The table below lists the net spin moment per atom and band gap of 7 crystals of four elements, calculated with HSE06 in VASP. The structures were not relaxed with the method used for these calculations. They come from an earlier relaxation with PBEsol. Mean atomic masses were not computed in this study but derived from the formulas.

| crystal | structure | net moment per atom (μB) | band gap (eV) | mean atomic mass (u) |
|---|---|---|---|---|
| VPb2SbO6 | Pmm2 | 0.128 | 0.000 | 68.3 |
| Ba2CuMoSe6 | I4/m | 0.163 | 0.000 | 90.8 |
| BaRu2PbO6 | I-42m | 0.400 | 0.000 | 64.3 |
| ScFeSb2O6 | R3m | 0.500 | 3.615 | 44.0 |
| Sc2FeBiO6 | Cm | 0.500 | 3.174 | 45.1 |
| Li2AlFeO4 | Pmn2_1 | 0.625 | 4.522 | 20.1 |
| MnSbSe2I | C2/m | 1.000 | 1.489 | 92.3 |

On the whole, the larger the net spin moment per atom, the larger the band gap. The trend has exceptions. MnSbSe2I has a larger net spin moment per atom than ScFeSb2O6 (1.000 μB against 0.500 μB), yet its band gap, 1.489 eV, is smaller than that of ScFeSb2O6, 3.615 eV. VPb2SbO6 and MnSbSe2I mark the lower and upper limits of the net spin moment per atom, with 0.128 μB and 1.000 μB respectively.